Here you find calculated band gap and effective hole mass for 8 crystals of three elements. The method is PBEsol+D3(BJ), and the program is GPAW. We did not relax the structures with the same method. The relaxation was done before, with PBEsol.

| crystal | structure | band gap (eV) | hole mass (mₑ) |
|---|---|---|---|
| LiBeSb | P4/nmm | 0.7 | 0.22 |
| GaIn4P5 | Imm2 | 0.7 | 0.14 |
| Cd3SeS2 | I-4m2 | 0.8 | 0.22 |
| Al2InP3 | P3m1 | 1.2 | 0.30 |
| BaCaH4 | Pmn2_1 | 2.1 | 1.07 |
| GaAlN2 | Cm | 3.0 | 0.59 |
| Be4SeS3 | P-43m | 3.8 | 0.41 |
| Li6MgF8 | Fm-3m | 8.4 | 3.54 |

The effective hole mass spans from 0.14 mₑ for GaIn4P5 to 3.54 mₑ for Li6MgF8. Crystals with a larger effective hole mass tend to have a larger band gap as well. Not all crystals follow it. BaCaH4 has a larger effective hole mass than Be4SeS3, 1.07 mₑ versus 0.41 mₑ. Its band gap, however, is smaller: 2.1 eV versus 3.8 eV.